Calculated values of the maximum atomic spin moment and maximum gap near the Fermi level are reported for 7 point defects in crystals that contain aluminium. GPAW was used throughout, with RPBE as the method. The crystal structures had been relaxed beforehand with PBEsol.

| crystal | crystal structure | defect | max. spin moment of an atom (μB) | max. gap near the Fermi level (eV) |
|---|---|---|---|---|
| GaAlSb2 | P3m1 | Sb-on-Ga antisite (site 3 of 3), cell of 36 atoms | 0.00 | 0.24 |
| AlB3P4 | P-4m2 | P vacancy (next to 2 B), cell of 31 atoms | 0.05 | 0.62 |
| AlGaCu2O4 | P-3m1 | Al vacancy, cell of 31 atoms | 0.20 | 1.03 |
| YScAl4N6 | Cm | Ge-doped, cell of 36 atoms | 0.14 | 1.09 |
| AlInO3 | R3c | Pb-doped, cell of 40 atoms | 0.21 | 1.14 |
| Al2AsPO8 | I-4 | Al vacancy, cell of 23 atoms | 0.45 | 3.02 |
| AlH6ClO4 | C2/c | S-doped, cell of 48 atoms | 0.46 | 4.04 |

The maximum atomic spin moment ranges from 0.00 μB for the Sb-on-Ga antisite in GaAlSb2 to 0.46 μB for S-doped AlH6ClO4. In most cases, the maximum atomic spin moment is larger where the maximum gap near the Fermi level is larger. A deviation is observed for Ge-doped YScAl4N6 compared with the Al vacancy in AlGaCu2O4. Its maximum gap near the Fermi level is larger (1.09 eV against 1.03 eV), but its maximum atomic spin moment (0.14 μB) is smaller than that of the Al vacancy in AlGaCu2O4 (0.20 μB). Averaged over the 4 crystals that contain oxygen, the maximum atomic spin moment is 0.33 μB. For the rest of the table, the average is 0.06 μB.